Calculated volume per atom and formation energy of crystals that contain bismuth

For 10 crystals that contain bismuth we calculated the volume per atom and formation energy with PBEsol in GPAW, and the results are in the table below. The mean atomic mass is not a calculated result. It follows directly from the formula.

<table>
<tr><th>crystal</th><th>mean atomic mass (u)</th><th>volume per atom (Å³)</th><th>formation energy (eV/atom)</th></tr>
<tr><td>TaBiO4 (I4_1/amd)</td><td>76</td><td>15.626</td><td>−2.09</td></tr>
<tr><td>Bi2SO2 (I4/mmm)</td><td>96</td><td>17.330</td><td>−1.03</td></tr>
<tr><td>LaBi (CsCl type)</td><td>174</td><td>31.552</td><td>−0.86</td></tr>
<tr><td>Pt2BiP3 (P2_1)</td><td>115</td><td>17.748</td><td>−0.46</td></tr>
<tr><td>SrBi2S6 (P-31m)</td><td>78</td><td>27.294</td><td>−0.32</td></tr>
<tr><td>InPbBiTe4 (I-4m2)</td><td>149</td><td>33.998</td><td>−0.13</td></tr>
<tr><td>In2AuBiSe2 (I-4m2)</td><td>132</td><td>30.433</td><td>−0.11</td></tr>
<tr><td>PbBiSbTe4 (I-4m2)</td><td>150</td><td>34.428</td><td>−0.09</td></tr>
<tr><td>AlGaBi2 (P-4m2)</td><td>129</td><td>31.818</td><td>0.08</td></tr>
<tr><td>CdBi2 (I4_122)</td><td>177</td><td>33.146</td><td>0.10</td></tr>
</table>

On the whole, the mean atomic mass and the volume per atom go up together: a higher mean atomic mass tends to come with a larger volume per atom. The trend breaks for LaBi and InPbBiTe4. LaBi has a mean atomic mass of 174 u and InPbBiTe4 one of 149 u, yet the volume per atom is 31.552 Å³ for LaBi and 33.998 Å³ for InPbBiTe4, so smaller for LaBi. Of all crystals in the table, PbBiSbTe4 has the largest volume per atom (34.428 Å³) and TaBiO4 the smallest volume per atom (15.626 Å³).